The following table collects the calculated defect formation energy, outward shift of the neighbours and maximum shift of a host atom of 10 point defects in crystals that contain oxygen. The calculations were carried out in MACE at the MACE-MPA-0 level.

\begin{tabular}{lrrrrr}
\hline
crystal & crystal structure & defect & defect formation energy (eV) & mean outward shift of neighbours (Å) & max. shift of a host atom (Å) \\
\hline
MgZnO2 & Pmn2\_1 & Zn-on-Mg antisite, cell of 32 atoms & 2.4 & 0.019 & 0.03 \\
K2TaNbO6 & P4/mmm & K vacancy, cell of 29 atoms & 3.5 & 0.022 & 0.11 \\
AlGaCu2O4 & P-3m1 & Al vacancy, cell of 31 atoms & 8.8 & 0.160 & 0.17 \\
Sc2TaNbO8 & P2 & O vacancy (site 4 of 4), cell of 23 atoms & 6.3 & 0.142 & 0.17 \\
Ba2LaNbO6 & C2/m & O vacancy (3-fold site), cell of 29 atoms & 5.3 & 0.138 & 0.18 \\
IrO2 & Cmmm & Ir vacancy (site 2 of 2), +1\% biaxial strain in the (110) plane, cell of 23 atoms & -0.1 & 0.171 & 0.21 \\
Hf2GeSnO8 & Cmm2 & O vacancy (site 3 of 4), cell of 23 atoms & 4.2 & 0.035 & 0.31 \\
ZrHf2TiO8 & Cmm2 & O vacancy (site 4 of 4), cell of 23 atoms & 5.1 & 0.282 & 0.36 \\
Ba2TiNbO6 & P4/mmm & Ti-on-Ba antisite, cell of 30 atoms & 3.2 & -0.047 & 0.39 \\
CaTaO3 & cubic perovskite & O vacancy, cell of 39 atoms & 3.2 & -0.510 & 0.51 \\
\hline
\end{tabular}

A relation between the defect formation energy and the maximum shift of a host atom is not apparent from these data.

The energies listed are those of neutral defects, referred to the pure elements for the atoms added or removed.